For 8 films with (100) faces, the band gap and ionisation energy given below were calculated with PBE in VASP 6.6.1.

| crystal | crystal structure | film | band gap (eV) | ionisation energy (eV) |
|---|---|---|---|---|
| SiO2(100) | rutile | 19.0 Å | 4.426 | 8.35 |
| SiGeO4(100) | Cmmm | 9.2 Å | 2.315 | 7.77 |
| TaVO5(100) | Pmn2_1 | 3.8 Å | 2.198 | 6.95 |
| SiGe(100) | Pmma | 4.0 Å, H-capped | 2.126 | 5.05 |
| MgCd3HgTe5(100) | Imm2 | 7.0 Å | 1.247 | 5.20 |
| Al2SeS(100) | Pmn2_1 | 11.2 Å | 1.219 | 5.27 |
| Al2Ga3Sb2As3(100) | I-4m2 | 4.2 Å | 1.009 | 5.01 |
| Te5Se(100) | C2 | 17.5 Å | 0.338 | 5.00 |

The lowest ionisation energy, 5.00 eV, belongs to Te5Se(100), and the highest, 8.35 eV, to SiO2(100). Crystals with a larger band gap tend to have a higher ionisation energy as well. Compared with Al2SeS(100), SiGe(100) has a larger band gap (2.126 eV against 1.219 eV) but a lower ionisation energy (5.05 eV against 5.27 eV), contrary to the trend. The 3 crystals that contain oxygen have a mean ionisation energy of 7.69 eV, the others one of 5.11 eV.